Calculated shear modulus, elastic constant C44, density and elastic constant C12 of crystals of space group P4/mmm

The table lists the shear modulus, elastic constant C44, density and elastic constant C12 of 6 crystals of space group P4/mmm, all calculated with PBEsol in the unnamed plane-wave code.

| crystal | shear modulus (GPa) | C44 (GPa) | density (g/cm³) | C12 (GPa) |
|---|---|---|---|---|
| NbRu | 57.80 | 54.5 | 10.406 | 223.35 |
| Ti5Ir3 | 65.32 | 116.6 | 11.423 | 200.77 |
| TiTaIr2 | 108.77 | 118.1 | 16.872 | 140.01 |
| HfZn2Ge | 59.89 | 63.4 | 10.035 | 87.56 |
| FeSi2 | 132.44 | 115.9 | 5.085 | 83.00 |
| SrCaF4 | 36.77 | 29.7 | 3.866 | 61.22 |

Taken over the whole table, a higher shear modulus is mostly found together with a higher elastic constant C44. The tendency does not hold for Ti5Ir3 and FeSi2. Of the two, Ti5Ir3 has the higher elastic constant C44 (116.6 GPa against 115.9 GPa), while its shear modulus is lower: 65.32 GPa against 132.44 GPa. Among these crystals, TiTaIr2 has the highest elastic constant C44, at 118.1 GPa, while SrCaF4 has the lowest, at 29.7 GPa.